**Calculated ionisation energy, band gap and electron affinity of sheets that contain sulfur**

Set out below are the ionisation energy, band gap and electron affinity of 12 sheets that contain sulfur. Every value was calculated with CP2K, using optB88-vdW. Before these calculations, the structures were relaxed using PBE+D3(BJ).

| crystal | form | ionisation energy (eV) | band gap (eV) | electron affinity (eV) |
|---|---|---|---|---|
| W2MoS6 | single layer | 5.98 | 1.858 | 4.12 |
| WS2 | 2 layers | 5.49 | 1.356 | 4.13 |
| BiSbTe2S | turned 180°, Te over Sb | 5.15 | 0.655 | 4.49 |
| In3Se2S | 2 layers | 6.04 | 1.074 | 4.96 |
| PtS2 | 4 layers | 5.49 | 0.437 | 5.06 |
| InS | turned 180°, S over a hollow | 6.39 | 1.256 | 5.14 |
| MoTeS | 2 layers | 6.09 | 0.875 | 5.21 |
| BiSbS3 | single layer | 6.36 | 0.909 | 5.45 |
| ZrHfSn2S8 | single layer | 6.84 | 1.328 | 5.51 |
| ZrHf2S6 | single layer | 6.78 | 1.208 | 5.57 |
| ZrHfS4 | 2 layers | 6.75 | 1.087 | 5.66 |
| TiSn2S6 | 2 layers | 6.71 | 0.536 | 6.18 |

No crystal in the table exceeds TiSn2S6 in electron affinity (6.18 eV), and none falls below W2MoS6 (4.12 eV). The electron affinity and the ionisation energy broadly rise together: where the one is larger, the other is usually higher as well. Compare TiSn2S6 with ZrHfSn2S8: the electron affinity is larger for TiSn2S6 (6.18 eV, against 5.51 eV), whereas the ionisation energy is lower (6.71 eV, against 6.84 eV). For the other crystals the mean electron affinity is 4.97 eV, while for the 3 that contain zirconium it is 5.58 eV.